This page collects the calculated band gap and effective electron mass of 8 crystals that contain arsenic, obtained with LDA in CP2K. Relaxation of the structures was done earlier with PBE+D3(BJ), not with the method used here. Unlike the other columns, the mean atomic mass is taken from the formula.

| crystal | structure | mean atomic mass (u) | band gap (eV) | electron mass (mₑ) |
|---|---|---|---|---|
| Al2AsPSe4S4 | P2 | 50.33 | 1.1 | 0.673 |
| AlAsSe2S2 | P-4 | 53.99 | 1.0 | 0.694 |
| As2S3 | Pnma | 49.20 | 1.0 | 0.363 |
| SbAs7S12 | Pm | 51.55 | 0.8 | 0.362 |
| Si3Ge3As2P4 | Cm | 47.99 | 0.4 | 0.291 |
| AgAsH4O4 | P2/m | 25.08 | 0.8 | 0.611 |
| SbAsS3 | Pmn2_1 | 58.57 | 0.9 | 0.378 |
| Al2AsPSe4S4 | P-4 | 50.33 | 1.1 | 0.992 |

Of the crystals, 3 contain selenium. Their mean band gap is 1.1 eV, against 0.8 eV for the others. In most cases, a crystal with a larger effective electron mass also has a larger band gap. AgAsH4O4 and As2S3 are an exception. With 0.611 mₑ against 0.363 mₑ, AgAsH4O4 has the larger effective electron mass, yet its band gap of 0.8 eV is smaller than the 1.0 eV of As2S3.